# Crystals that contain yttrium: calculated density, effective hole mass and minimum direct gap

For 9 crystals that contain yttrium I calculated the density, effective hole mass and minimum direct gap with PBEsol, using VASP. The results are in the table.

| crystal | structure | density (g/cm³) | hole mass (mₑ) | minimum direct gap (eV) |
|---|---|---|---|---|
| Na5YSe2S2 | P2_1 | 2.8 | 1.832 | 2.622 |
| Y2CdS4 | spinel | 4.0 | 0.485 | 0.976 |
| YScAlN3 | C2/m | 4.9 | 0.392 | 0.392 |
| Y5AlN6 | P31m | 4.9 | 0.506 | 1.589 |
| Li2YInO4 | I-4m2 | 5.1 | 0.848 | 2.970 |
| Y3Al4GaO12 | R3 | 5.3 | 1.701 | 3.664 |
| Y8Te3SO8 | P4/mmm | 5.8 | 0.465 | 1.536 |
| Y3ScGa2N6 | C2/m | 6.1 | 0.452 | 1.212 |
| La2YAu3O6 | C2/m | 8.1 | 1.334 | 2.596 |

Crystals with a larger minimum direct gap mostly had a larger effective hole mass as well. Li2YInO4 and Na5YSe2S2 did not fit this. The minimum direct gap of Li2YInO4 was larger (2.970 eV against 2.622 eV), but its effective hole mass was smaller, 0.848 mₑ against 1.832 mₑ. For the 4 crystals that contain oxygen, the minimum direct gap averaged 2.692 eV, compared with 1.358 eV for the remaining ones.